Computed elastic constant C12, formation energy and Poisson's ratio for crystals that contain nickel

Here are 6 crystals that contain nickel. We calculated their elastic constant C12, formation energy and Poisson's ratio with PBEsol, using Quantum ESPRESSO 7.5.

| crystal | structure | C12 (GPa) | formation energy (eV/atom) | Poisson's ratio |
|---|---|---|---|---|
| NiW3 | Cu3Au type | 269.90 | 0.18 | 0.360 |
| NiMo3 | Cu3Au type | 237.32 | 0.10 | 0.352 |
| NiRu2 | P6_3/mmc | 214.55 | 0.10 | 0.301 |
| AlNiCu2 | F-43m | 170.80 | -0.27 | 0.388 |
| NiCu2Hg | P4/mmm | 145.50 | 0.08 | 0.336 |
| HfNi2 | cubic Laves | 143.42 | -0.50 | 0.298 |

Put the elastic constant C12 next to the formation energy. Mostly, when one goes up, so does the other. Here's an exception. The elastic constant C12 of AlNiCu2, 170.80 GPa, is higher than the 145.50 GPa of NiCu2Hg. Even so, the formation energy of AlNiCu2 is lower: -0.27 eV/atom, where NiCu2Hg has 0.08 eV/atom. For the formation energy, the two ends are NiW3 at 0.18 eV/atom and HfNi2 at -0.50 eV/atom. Here's a pair worth a look. Elastic constant C12: 145.50 GPa for NiCu2Hg, 143.42 GPa for HfNi2. Close. Formation energy: 0.08 eV/atom and -0.50 eV/atom. Not close.